For 12 crystals with the fcc structure we calculated the lattice parameter a and Poisson's ratio with AM05 in SIESTA, and the table collects the results.

```
crystal  a (Å)  Poisson's ratio
Au       4.100            0.421
Pt       3.908            0.388
Pd       3.860            0.382
Ag       4.068            0.361
Ti       4.068            0.357
Cu       3.550            0.338
Hf       4.415            0.320
Sc       4.565            0.307
Al       3.985            0.307
Mg       4.490            0.303
Li       4.318            0.300
Co       3.463            0.295
```

If you scan the lattice parameter a column, the top value belongs to Sc with 4.565 Å and the bottom value to Co with 3.463 Å. Knowing the lattice parameter a of a crystal here doesn't let you guess its Poisson's ratio. There is no clear pattern between them.